### Tin interstitials, defect formation energy and maximum shift of a host atom

I calculated the defect formation energy and maximum shift of a host atom of 12 tin interstitials with PET-MAD-S 1.6, using UPET, and collected the results in the table below.

```
crystal    crystal structure                                                                      defect  defect formation energy (eV)  max. shift of a host atom (Å)
Si2GeSnC2               P3m1                                           Sn interstitial, cell of 25 atoms                          5.62                          2.174
Si3Ge4Sn                Amm2                                           Sn interstitial, cell of 33 atoms                          4.13                          1.276
Si2GeSn                 Pmm2                                           Sn interstitial, cell of 33 atoms                          3.67                          2.322
Ge7Sn                   P3m1                                           Sn interstitial, cell of 33 atoms                          3.33                          1.760
Cu2ZnSnS4                I-4                                           Sn interstitial, cell of 33 atoms                          2.73                          1.864
Sn4As3                  R-3m                                           Sn interstitial, cell of 29 atoms                          2.37                          1.579
YNbNi2Sn2                R3m                                           Sn interstitial, cell of 25 atoms                          2.22                          2.415
GeSn3                  P-4m2  Sn interstitial, −1.6% biaxial strain in the (001) plane, cell of 33 atoms                          2.11                          2.828
Sn                  P6_3/mmc                                           Sn interstitial, cell of 33 atoms                          1.99                          1.975
CdSnTe2                 R-3m                                           Sn interstitial, cell of 29 atoms                          1.57                          0.685
SiGe2SnO8                 C2                                           Sn interstitial, cell of 25 atoms                          1.49                          0.698
Si3SnO8                   C2                                           Sn interstitial, cell of 25 atoms                          1.33                          1.940
```

In this table the Sn interstitial in Si2GeSnC2 reaches the highest defect formation energy, 5.62 eV, while the Sn interstitial in Si3SnO8 has the lowest defect formation energy, 1.33 eV. The defect formation energy and the maximum shift of a host atom do not follow each other in any clear way here. I treat every defect as neutral, and the energies are given for exchange of atoms with the pure elements.